**Films that contain antimony: minimum direct gap, electron affinity and ionisation energy**

Using VASP 6.6.1 with HSE06, we computed the minimum direct gap, electron affinity and ionisation energy of 17 films that contain antimony. The results are listed in the table. The atomic positions and cell shapes came from an earlier relaxation with PBEsol.

| crystal | crystal structure | film | minimum direct gap (eV) | electron affinity (eV) | ionisation energy (eV) |
|---|---|---|---|---|---|
| K2Na3Zn5Sb5(100) | – | 11 Å, K at the surface | 0.55 | 2.534 | 3.084 |
| Na6BiSb(11-20) | P-6m2 | 5.4 Å | 0.80 | 2.308 | 3.108 |
| Ca4Sb2Se(11-20) | P-6m2 | 12.4 Å | 1.43 | 2.465 | 3.882 |
| ScPdSb(110) | – | 9 Å, Sb at the surface | 0.38 | 3.511 | 3.891 |
| SrCd2SbP(11-20) | – | 9 Å, P at the surface | 1.14 | 2.797 | 3.940 |
| SrCd2SbAs(11-20) | – | 9 Å, As at the surface | 1.07 | 2.968 | 4.033 |
| CdSb(001) | Pbca | 4.3 Å | 1.78 | 3.363 | 4.818 |
| GaSb(110) | zinc blende | 10.8 Å | 1.48 | 3.801 | 4.869 |
| In3SbP2(100) | I-4m2 | 6.5 Å | 1.32 | 4.380 | 5.041 |
| GaInSbAs(11-20) | R3m | 10.8 Å | 1.25 | 3.834 | 5.061 |
| In2SbAs(11-20) | R3m | 8.9 Å | 1.35 | 3.731 | 5.079 |
| Ga3SbAs2(11-20) | P3m1 | 8.2 Å | 1.75 | 3.749 | 5.193 |
| GaInSb2(11-20) | P3m1 | 6.7 Å | 1.52 | 4.241 | 5.274 |
| AlGaInSb3(11-20) | P3m1 | 4.4 Å | 1.91 | 3.545 | 5.336 |
| Al3GaSb3P(010) | Cm | 8.5 Å | 1.76 | 3.977 | 5.359 |
| AlGaSbAs(11-20) | P3m1 | 6.3 Å | 1.52 | 4.358 | 5.461 |
| Zn7Al7Sb2P5S7(11-20) | – | 13 Å, Sb at the surface | 2.42 | 3.741 | 5.994 |

Of all the crystals in the table, In3SbP2(100) had the largest electron affinity (4.380 eV), and Na6BiSb(11-20) had the smallest electron affinity (2.308 eV). When the crystals were compared, those with a higher ionisation energy mostly also had a larger electron affinity. Zn7Al7Sb2P5S7(11-20) and In3SbP2(100) went against this. With 5.994 eV, Zn7Al7Sb2P5S7(11-20) had a higher ionisation energy than In3SbP2(100), which had 5.041 eV. Even so, the electron affinity of Zn7Al7Sb2P5S7(11-20), 3.741 eV, was smaller than that of In3SbP2(100), 4.380 eV. For Ca4Sb2Se(11-20) and ScPdSb(110), the ionisation energy was nearly equal, 3.882 eV against 3.891 eV, yet the electron affinity differed clearly, 2.465 eV against 3.511 eV.